**Computed Debye temperature, elastic constant C33 and maximum zone-centre phonon frequency without LO shift of selected crystals that contain nickel**

For this report I calculated the Debye temperature, elastic constant C33 and maximum zone-centre phonon frequency without LO shift of 8 crystals that contain nickel, using PET-OMat-S in UPET, and the results are gathered in the table below.

```json
[
  {"crystal": "Al2CoNi5", "structure": "I4/mmm", "elastic Debye temperature (K)": 478, "C33 (GPa)": 247, "max. phonon at Γ, no LO shift (cm⁻¹)": 350.29},
  {"crystal": "NbNiCu2", "structure": "F-43m", "elastic Debye temperature (K)": 246, "C33 (GPa)": 173, "max. phonon at Γ, no LO shift (cm⁻¹)": 233.19},
  {"crystal": "FeNiSi4", "structure": "P4/mmm", "elastic Debye temperature (K)": 424, "C33 (GPa)": 177, "max. phonon at Γ, no LO shift (cm⁻¹)": 372.37},
  {"crystal": "Fe5Ni2Pt3", "structure": "P4/mmm", "elastic Debye temperature (K)": 390, "C33 (GPa)": 279, "max. phonon at Γ, no LO shift (cm⁻¹)": 267.98},
  {"crystal": "Ni2PtSi4", "structure": "R-3m", "elastic Debye temperature (K)": 396, "C33 (GPa)": 350, "max. phonon at Γ, no LO shift (cm⁻¹)": 365.43},
  {"crystal": "CoNiRu", "structure": "P3m1", "elastic Debye temperature (K)": 481, "C33 (GPa)": 372, "max. phonon at Γ, no LO shift (cm⁻¹)": 258.90},
  {"crystal": "Ti4Co4NiRu", "structure": "P4/mmm", "elastic Debye temperature (K)": 451, "C33 (GPa)": 280, "max. phonon at Γ, no LO shift (cm⁻¹)": 335.51},
  {"crystal": "NiPdGe", "structure": "P3m1", "elastic Debye temperature (K)": 201, "C33 (GPa)": 86, "max. phonon at Γ, no LO shift (cm⁻¹)": 253.78}
]
```

Looking at the Debye temperature, the two ends of the range are CoNiRu at 481 K and NiPdGe at 201 K. On the whole, crystals with a higher elastic constant C33 also have a higher Debye temperature, although the pattern is not perfect. One exception concerns Ni2PtSi4 and Al2CoNi5. The elastic constant C33 is higher for Ni2PtSi4 (350 GPa) than for Al2CoNi5 (247 GPa), while the Debye temperature of Ni2PtSi4, at 396 K, is lower than that of Al2CoNi5, at 478 K. A further exception is found with Fe5Ni2Pt3 and FeNiSi4. Here Fe5Ni2Pt3 has the higher elastic constant C33 (279 GPa against 177 GPa), yet its Debye temperature is lower than that of FeNiSi4 (390 K against 424 K).